Using the unnamed code at the PBEsol level, we calculated the Young's modulus, Debye temperature and lattice parameter a of 14 crystals with the zinc-blende structure. The results are tabulated below.

<table>
<tr><th>crystal</th><th>Young's modulus (GPa)</th><th>elastic Debye temperature (K)</th><th>a (Å)</th></tr>
<tr><td>HgTe</td><td>38.0</td><td>137.2</td><td>6.5101</td></tr>
<tr><td>CdTe</td><td>38.1</td><td>160.7</td><td>6.4893</td></tr>
<tr><td>GaBi</td><td>53.9</td><td>177.7</td><td>6.3336</td></tr>
<tr><td>GeSn</td><td>76.2</td><td>255.3</td><td>6.1162</td></tr>
<tr><td>SiSn</td><td>94.7</td><td>319.8</td><td>5.9973</td></tr>
<tr><td>TiC</td><td>95.9</td><td>427.1</td><td>4.6851</td></tr>
<tr><td>ScN</td><td>120.9</td><td>496.4</td><td>4.8412</td></tr>
<tr><td>GaP</td><td>131.8</td><td>433.9</td><td>5.4387</td></tr>
<tr><td>SiGe</td><td>138.8</td><td>453.6</td><td>5.5403</td></tr>
<tr><td>InN</td><td>140.0</td><td>370.0</td><td>4.9866</td></tr>
<tr><td>NbC</td><td>183.6</td><td>457.1</td><td>4.8003</td></tr>
<tr><td>TaC</td><td>225.2</td><td>371.2</td><td>4.7904</td></tr>
<tr><td>GaN</td><td>267.0</td><td>612.1</td><td>4.4981</td></tr>
<tr><td>AlN</td><td>297.5</td><td>913.9</td><td>4.3777</td></tr>
</table>

Of the crystals listed, AlN has the highest Young's modulus (297.5 GPa) and HgTe the lowest (38.0 GPa). As a rule, though not in every case, the Young's modulus is lower where the lattice parameter a is larger. The tendency does not hold for InN and TiC. The lattice parameter a is 4.9866 Å for InN and 4.6851 Å for TiC, while the Young's modulus is 140.0 GPa and 95.9 GPa respectively, so the Young's modulus of InN is higher. A second departure from the trend is found for SiGe and ScN. Although the lattice parameter a of SiGe is larger (5.5403 Å compared with 4.8412 Å), its Young's modulus is higher, at 138.8 GPa against 120.9 GPa for ScN. The 4 crystals that contain nitrogen have a mean Young's modulus of 206.3 GPa, compared with 107.6 GPa for the rest.